The 13 crystals of three elements in the following table are characterised by their elastic constant C11 and density, each value being the result of a calculation with PET-OMat-S in UPET.

| crystal | structure | C11 (GPa) | density (g/cm³) |
|---|---|---|---|
| Li2InAg | F-43m | 51.40 | 5.482 |
| Zn2HgTe3 | I-4m2 | 67.92 | 6.206 |
| YAlP2 | P3m1 | 81.59 | 2.859 |
| LaAl3Ni | I4mm | 138.78 | 4.786 |
| CaCu2S2 | I4/mmm | 143.92 | 4.556 |
| Ni2CuSn | Heusler | 145.64 | 9.353 |
| Al3CoCu | I4mm | 173.79 | 5.068 |
| MgGa6Co6 | P6/mmm | 179.04 | 7.569 |
| ZrWSi2 | P-6m2 | 183.76 | 7.856 |
| Lu3TlC | Pm-3m | 201.92 | 11.278 |
| TiTa2Mo3 | P4/mmm | 293.97 | 11.678 |
| Nb6ZnNi | Pm-3 | 295.78 | 8.311 |
| Hf3NbC4 | Pm-3m | 524.88 | 11.492 |

- The density broadly follows the elastic constant C11, so that crystals whose elastic constant C11 is higher tend to have a density that is higher too.
- A departure from this tendency is seen for CaCu2S2 and Li2InAg. Of the two, CaCu2S2 has the higher elastic constant C11, 143.92 GPa compared with 51.40 GPa, whereas its density, 4.556 g/cm³, is lower than the 5.482 g/cm³ of Li2InAg.
- Among these crystals the elastic constant C11 is highest for Hf3NbC4, at 524.88 GPa, and lowest for Li2InAg, at 51.40 GPa.